We calculated the maximum atomic spin moment and maximum gap near the Fermi level of 9 point defects in crystals that contain silicon with revTPSS, using VASP. The values are collected below. Before these calculations, all structures had been relaxed with r2SCAN.

| crystal | crystal structure | defect | max. spin moment of an atom (μB) | max. gap near the Fermi level (eV) |
|---|---|---|---|---|
| SiGe2Sn3N8 | Pm | 12.5% C | 0.38 | 0.286 |
| Si3Ge3N8 | P-6 | N-on-Ge antisite, cell of 28 atoms | 0.39 | 0.481 |
| HfSiC2 | R3m | B-doped, cell of 28 atoms | 0.13 | 0.950 |
| SiCO4 | I4_1md | P-doped, cell of 24 atoms | 0.26 | 1.595 |
| Si2N2O | Cmc2_1 | Sb-doped, cell of 30 atoms | 0.22 | 2.275 |
| Mg2SiGeN4 | I-4 | Mg vacancy (site 2 of 2), cell of 39 atoms | 0.28 | 2.537 |
| SiO2 | P3_221 | Fe-doped, cell of 27 atoms | 3.12 | 2.584 |
| Mg2SiSnO6 | R3 | Sb-doped, cell of 40 atoms | 0.22 | 2.631 |
| Y2Si2O7 | C2/m | 25% Ga | 0.39 | 4.630 |

Of all entries, Y2Si2O7 with 25% Ga reaches the largest maximum gap near the Fermi level with 4.630 eV, while SiGe2Sn3N8 with 12.5% C stays at 0.286 eV, the smallest value listed. Knowing the maximum atomic spin moment of a crystal in this table says little about its maximum gap near the Fermi level. Among the 5 crystals that contain oxygen, the maximum gap near the Fermi level averages 2.743 eV. The other crystals average 1.063 eV.